## Point defects in crystals that contain chlorine: computed maximum gap near the Fermi level and maximum atomic spin moment

We calculated maximum gap near the Fermi level and maximum atomic spin moment for 9 point defects in crystals that contain chlorine with HSE06@PBE in GPAW, and the results are collected in the table below. Before these calculations, the structures were relaxed with a different method, PBE+D3(BJ).

| crystal | crystal structure | defect | max. gap near the Fermi level (eV) | max. spin moment of an atom (μB) |
|---|---|---|---|---|
| MgCl2 | R-3m | 6.25% Se, +2% biaxial strain in the (0001) plane | 3.725 | 0.34 |
| HfCl4 | P2/c | S-doped, cell of 30 atoms | 2.782 | 0.41 |
| MgCdCl4 | C2/m | Sb-doped, cell of 36 atoms | 2.536 | 0.34 |
| ZrCl4 | P2/c | S-doped, cell of 30 atoms | 2.481 | 0.42 |
| Pb2I3Cl | P3m1 | H interstitial, cell of 37 atoms | 2.059 | 0.07 |
| ZnCl2 | P4_2/nmc | Sb-doped, cell of 24 atoms | 2.034 | 0.33 |
| HfNCl | R-3m | C-doped, +1.6% biaxial strain in the (0001) plane, cell of 24 atoms | 1.716 | 0.17 |
| NbS2Cl2 | C2/m | S-on-Cl antisite, cell of 30 atoms | 0.979 | 0.32 |
| NbSbI4Cl4 | Imm2 | I vacancy (1-fold site), cell of 29 atoms | 0.460 | 0.30 |

- The maximum gap near the Fermi level is largest for MgCl2 with 6.25% Se, at 3.725 eV, and smallest for the I vacancy in NbSbI4Cl4, at 0.460 eV.
- Sorting by maximum atomic spin moment mostly sorts by maximum gap near the Fermi level as well: crystals with a larger maximum atomic spin moment generally show a larger maximum gap near the Fermi level.
- Compare the S-on-Cl antisite in NbS2Cl2 with the H interstitial in Pb2I3Cl: the S-on-Cl antisite in NbS2Cl2 has the larger maximum atomic spin moment, 0.32 μB against 0.07 μB, and still its maximum gap near the Fermi level is smaller, 0.979 eV against 2.059 eV.